**Effective electron mass, effective hole mass and band gap of crystals that contain aluminium**

For this table I ran SIESTA 5.4.2 with LDA on 10 crystals that contain aluminium and took their effective electron mass, effective hole mass and band gap from the output. The atomic positions and cells were taken from a prior PBE relaxation. Unlike the other columns, the mean atomic mass needs no calculation. The formula determines it.

| crystal | structure | electron mass (mₑ) | mean atomic mass (u) | hole mass (mₑ) | band gap (eV) |
|---|---|---|---|---|---|
| AlGaSbAs | Cm | 0.03 | 73.35 | 0.1 | 0.30 |
| AlGaAsP | R3m | 0.10 | 50.65 | 0.2 | 1.02 |
| AlGa3InP5 | R3m | 0.13 | 50.58 | 0.2 | 1.05 |
| AlGaInN3 | P3m1 | 0.15 | 42.26 | 0.5 | 0.84 |
| GaAl3N4 | P3m1 | 0.28 | 25.84 | 0.7 | 3.35 |
| YSc2Al2N5 | Immm | 0.32 | 30.28 | 0.4 | 0.42 |
| YScAl4N6 | Cm | 0.40 | 27.15 | 0.5 | 1.24 |
| Sc2AlGaN4 | Cm | 0.40 | 30.33 | 0.4 | 0.90 |
| Sc2AlInN4 | Cm | 0.51 | 35.97 | 0.5 | 1.19 |
| BaTiAl2O6 | P4/mmm | 0.90 | 33.52 | 1.8 | 0.37 |

Where the effective hole mass is larger, the effective electron mass is mostly larger as well. Compare AlGaInN3 with Sc2AlGaN4. The effective hole mass of AlGaInN3 is 0.5 mₑ, that of Sc2AlGaN4 0.4 mₑ, but the effective electron mass of AlGaInN3, 0.15 mₑ, is smaller than that of Sc2AlGaN4, 0.40 mₑ.